Calculated minimum optical phonon frequency, maximum zone-centre phonon frequency without LO shift and volume per atom of 7 crystals of the Cu3Au type that contain tin. Method PBEsol, program CP2K 2026.2.

| crystal | min. optical phonon at Γ (cm⁻¹) | max. phonon at Γ, no LO shift (cm⁻¹) | volume per atom (Å³) |
|---|---|---|---|
| La3Sn | 80.32 | 115 | 31.71 |
| BaSn3 | -49.15 | 134 | 30.52 |
| YSn3 | 77.32 | 145 | 26.25 |
| Ag3Sn | 90.29 | 150 | 18.69 |
| Ti3Sn | 153.15 | 240 | 17.76 |
| Pt3Sn | 91.47 | 176 | 16.48 |
| Pd3Sn | 112.69 | 201 | 16.17 |

Where volume per atom is larger, maximum zone-centre phonon frequency without LO shift is mostly lower. Against the trend, Ti3Sn has a larger volume per atom than Pt3Sn, 17.76 Å³ against 16.48 Å³, while its maximum zone-centre phonon frequency without LO shift of 240 cm⁻¹ is higher than the 176 cm⁻¹ of Pt3Sn. Volume per atom is largest for La3Sn (31.71 Å³) and smallest for Pd3Sn (16.17 Å³). Any negative frequency in the table represents an imaginary phonon mode, meaning that the structure cannot be stable in this form.